### Computed net spin moment per atom and formation energy of selected crystals of space group Pmm2 that contain cobalt

Using PBE in VASP 6.6.1, I worked out the net spin moment per atom and formation energy for 6 crystals of space group Pmm2 that contain cobalt, and these calculated values make up the table below. It should be said that the mean atomic mass is taken from the formula and is not an output of the calculations.

\begin{tabular}{lrrr}
\hline
crystal & mean atomic mass (u) & net moment per atom (μB) & formation energy (eV/atom) \\
\hline
TiTaAl4Co6 & 57.5 & 0.247 & -0.5136 \\
Fe2Co3NiP4 & 47.1 & 0.234 & -0.4868 \\
HfTaAl4Co6 & 68.4 & 0.240 & -0.4865 \\
ZrTaAl4Co6 & 61.1 & 0.242 & -0.4636 \\
Co5Ni3Si2Ge2 & 56.0 & 0.076 & -0.2970 \\
Fe2CoPt & 91.4 & 1.946 & -0.1119 \\
\hline
\end{tabular}

Looking at the net spin moment per atom, the two ends of the range are Fe2CoPt at 1.946 μB and Co5Ni3Si2Ge2 at 0.076 μB. Crystals whose net spin moment per atom is larger mostly turn out to have a higher mean atomic mass as well.

TiTaAl4Co6 goes against this. Its net spin moment per atom is larger than that of HfTaAl4Co6 (0.247 μB against 0.240 μB), yet its mean atomic mass is lower (57.5 u against 68.4 u). In the series TiTaAl4Co6 0.247 μB, ZrTaAl4Co6 0.242 μB, HfTaAl4Co6 0.240 μB, only one element changes, moving down its group, and the net spin moment per atom falls at each step.